Results for crystals that contain antimony: density and volume per atom

Using VASP 6.6.1 at the PBE level, the density and volume per atom were computed for 9 crystals that contain antimony, and the table below reports them. Unlike the other columns, the mean atomic mass comes from the formula of each crystal rather than from the calculations.

| crystal | structure | density (g/cm³) | mean atomic mass (u) | volume per atom (Å³) |
|---|---|---|---|---|
| Ba4BiSb | I4mm | 5.4 | 147 | 45.41 |
| Si5GeSb8 | Pm | 4.2 | 85 | 33.17 |
| GaSb2AsP2 | P3m1 | 4.1 | 75 | 30.74 |
| Al2GaSb3 | Cm | 4.5 | 81 | 30.17 |
| Ca2Sn2Pb3Sb | P-4m2 | 7.5 | 133 | 29.20 |
| SbAs | R3m | 6.1 | 98 | 26.80 |
| Ga4Sb2AsP | P-4m2 | 5.0 | 79 | 26.00 |
| LuMn2Sb2 | P-3m1 | 7.4 | 106 | 23.82 |
| BiSbAsPO10 | P1 | 5.0 | 43 | 14.25 |

The two properties tend to move together: where the density is higher, the mean atomic mass is usually higher too. The tendency does not hold for BiSbAsPO10 and Si5GeSb8. Here the crystal with the higher density is BiSbAsPO10 (5.0 g/cm³ against 4.2 g/cm³), but the mean atomic mass of BiSbAsPO10 (43 u) is lower than that of Si5GeSb8 (85 u). That Si5GeSb8 is less dense than BiSbAsPO10 while having the heavier atoms is explained entirely by the space per atom. In Si5GeSb8 it is 33.17 Å³, in BiSbAsPO10 it is 14.25 Å³, and density is the mean atomic mass over the volume per atom. Averaged over the 3 crystals that contain gallium, the density is 4.5 g/cm³. For the rest of the table the mean is 5.9 g/cm³. Looking at the density column, Ca2Sn2Pb3Sb stands at the top with 7.5 g/cm³, whereas GaSb2AsP2, at 4.1 g/cm³, has the lowest density of the table. Some of these crystals exist only on paper, and calculations like these cannot show whether all of them can be made.